10 indium-doped crystals, each with its change in volume per atom, distance to the site's neighbours, substitution energy and maximum gap near the Fermi level. The numbers come from my PBE calculations in VASP.

```
crystal	crystal structure	defect	change in volume (%)	mean distance to neighbours (Å)	substitution energy (eV)	max. gap near the Fermi level (eV)
ScNbSi2O8	I-4m2	In-doped, cell of 36 atoms	5.793	1.9903	7.55	2.69
SiC	I-4m2	In-doped, +0.5% biaxial strain in the (001) plane, cell of 32 atoms	1.855	2.1492	4.29	1.31
CdAl2O4	spinel	In-doped, cell of 28 atoms	0.928	2.1170	0.71	2.30
PbTiO3	P4mm	In-doped, cell of 30 atoms	-0.293	2.3065	1.04	0.95
HfSiO4	I4_1/amd	In-doped, cell of 36 atoms	1.250	2.2805	8.63	4.66
ZrO2	P4_2/nmc	In-doped, cell of 24 atoms	1.503	2.1366	7.86	3.97
MgSiN2	R-3m	In-doped, cell of 28 atoms	4.933	2.2927	6.10	3.12
MgZn3O4	I-42m	In-doped, cell of 32 atoms	2.641	2.1231	0.89	0.98
LiSn2SbO6	R3	In-doped, cell of 30 atoms	-0.629	2.2312	0.16	0.28
Sr2NCl	R-3m	In-doped, cell of 28 atoms	-0.623	2.3689	1.99	0.74
```

The maximum gap near the Fermi level and the substitution energy tend to rise together in this table. One exception: In-doped CdAl2O4 has a larger maximum gap near the Fermi level than In-doped Sr2NCl, 2.30 eV against 0.74 eV, but its substitution energy is lower, 0.71 eV against 1.99 eV. The substitution energy is highest for In-doped HfSiO4, with 8.63 eV, and lowest for In-doped LiSn2SbO6, with 0.16 eV. 4 crystals contain silicon. Their substitution energy averages 6.64 eV, against 2.11 eV for the remaining ones. The energies assume neutral defects. Atoms added or removed come from or go to the pure elements.